### Computed degree of spin polarisation near the Fermi level, maximum atomic spin moment and density of states near the Fermi level of crystals that contain cobalt

The degree of spin polarisation near the Fermi level, maximum atomic spin moment and density of states near the Fermi level shown here for 7 crystals that contain cobalt were obtained by calculation, with r2SCAN as the method and VASP as the program. The geometry of each crystal comes from an earlier relaxation with PBEsol. The mean atomic mass is not a calculated result. It follows directly from the formula.

```
crystal	structure	degree of spin polarisation (%)	max. spin moment of an atom (μB)	mean atomic mass (u)	DOS within 0.2 eV of the Fermi level (states/eV per atom)
NbCoCu	Imma	4.1	1.36	72	0.97
Co3Se4	C2/m	9.0	1.20	70	0.49
Al2CoAg	P4mm	13.2	1.15	55	0.34
Co3Ir	Pmm2	38.2	1.94	92	0.84
Co3IrRu	I4mm	41.5	1.94	94	1.02
FeCoNi2	Heusler	68.5	3.02	58	0.84
Cd2Co3O5	I-4m2	69.1	2.63	48	0.23
```

There is a tendency here: where the degree of spin polarisation near the Fermi level is higher, the maximum atomic spin moment is mostly larger as well. One exception is Al2CoAg compared with NbCoCu. Although the degree of spin polarisation near the Fermi level of Al2CoAg is higher, at 13.2 % against 4.1 %, its maximum atomic spin moment of 1.15 μB is smaller than the 1.36 μB of NbCoCu. No crystal in the table exceeds Cd2Co3O5 in degree of spin polarisation near the Fermi level, which reaches 69.1 % there, and none falls below NbCoCu, at 4.1 %.